## Table of lattice parameter b, band gap and lattice parameter a for crystals of space group Pc that contain sulfur

For 9 crystals of space group Pc that contain sulfur I computed the lattice parameter b, band gap and lattice parameter a using PBE as implemented in VASP. The values are collected below.

| crystal | b (Å) | band gap (eV) | a (Å) |
|---|---|---|---|
| Zn3Cd3Te2Se2S2 | 8.544 | 0.642 | 5.993 |
| ZrTiS4 | 6.275 | 0.554 | 6.006 |
| GaAgSeS | 8.352 | 0.478 | 6.880 |
| ZrSnS4 | 6.581 | 0.397 | 6.182 |
| HfSnS4 | 6.525 | 0.395 | 6.179 |
| HfWS4 | 6.049 | 0.000 | 6.083 |
| HfVS4 | 6.086 | 0.000 | 6.013 |
| Ru2SnSeS2 | 6.094 | 0.000 | 6.223 |
| ZrWS4 | 6.055 | 0.000 | 6.123 |

As a rule, a larger lattice parameter b goes with a larger band gap in this table. An exception I find is ZrSnS4, whose lattice parameter b (6.581 Å) is larger than that of ZrTiS4 (6.275 Å) while its band gap (0.397 eV) is smaller than that of ZrTiS4 (0.554 eV).